Crystals of three elements and their density, formation energy and mean nearest-neighbour distance

The calculations used PET-OMAD-S in UPET and cover 9 crystals of three elements. For each, the table gives the density, formation energy and mean nearest-neighbour distance.

| crystal | structure | density (g/cm³) | formation energy (eV/atom) | mean nearest-neighbour distance (Å) |
|---|---|---|---|---|
| Al2PN | R3m | 2.747 | -0.694 | 2.0274 |
| Cd2SeS | I2_12_12_1 | 5.288 | -0.596 | 2.5510 |
| Li2ScAg2 | C2/m | 5.426 | -0.141 | 2.7243 |
| Sc4In3N7 | R3m | 6.285 | -1.109 | 2.2600 |
| CdHg2S3 | Cm | 6.719 | -0.334 | 2.5318 |
| Y2HfB6 | R-3m | 7.027 | -0.752 | 2.0860 |
| Mo2Si3Ge | Aem2 | 7.070 | -0.495 | 2.5922 |
| NbWC2 | P-6m2 | 11.572 | -0.293 | 2.2046 |
| Hf4InAg | C2/m | 12.460 | -0.152 | 3.0079 |

The largest mean nearest-neighbour distance in the table belongs to Hf4InAg, at 3.0079 Å, and the smallest mean nearest-neighbour distance to Al2PN, at 2.0274 Å. On the whole, the formation energy and the mean nearest-neighbour distance rise together, with a higher formation energy mostly matching a larger mean nearest-neighbour distance. The tendency does not hold for NbWC2 and Cd2SeS. Although NbWC2 has a higher formation energy, -0.293 eV/atom compared with -0.596 eV/atom, its mean nearest-neighbour distance of 2.2046 Å is smaller than the 2.5510 Å of Cd2SeS.